Here we collect 8 crystals of space group I-42d. For each, the density, lattice thermal conductivity at 300 K and formation energy were calculated with PET-OMat-S+D3(BJ), using UPET 0.3.1.

| crystal | density (g/cm³) | lattice thermal conductivity at 300 K (W/(m K)) | formation energy (eV/atom) |
|---|---|---|---|
| LiPN2 | 2.991 | 47 | -1.0229 |
| Zn2TeSe | 5.530 | 10 | -0.5113 |
| CuInS2 | 4.816 | 8 | -0.5472 |
| Mg2TeSe | 3.627 | 7 | -1.0082 |
| CdSiAs2 | 5.056 | 6 | -0.0601 |
| CdSnAs2 | 5.574 | 6 | -0.0569 |
| Cd2TeSe | 5.672 | 4 | -0.4466 |
| CdPbAs2 | 6.518 | 4 | 0.1212 |

The highest density in the table belongs to CdPbAs2 (6.518 g/cm³). The lowest density belongs to LiPN2 (2.991 g/cm³). There is a general tendency for the formation energy to be higher in crystals whose density is higher. Not every pair follows this. Although Zn2TeSe has a higher density than CdSiAs2 (5.530 g/cm³ against 5.056 g/cm³), its formation energy is lower (-0.5113 eV/atom against -0.0601 eV/atom). The 4 crystals that contain cadmium have a mean density of 5.705 g/cm³, while the others have a mean of 4.241 g/cm³.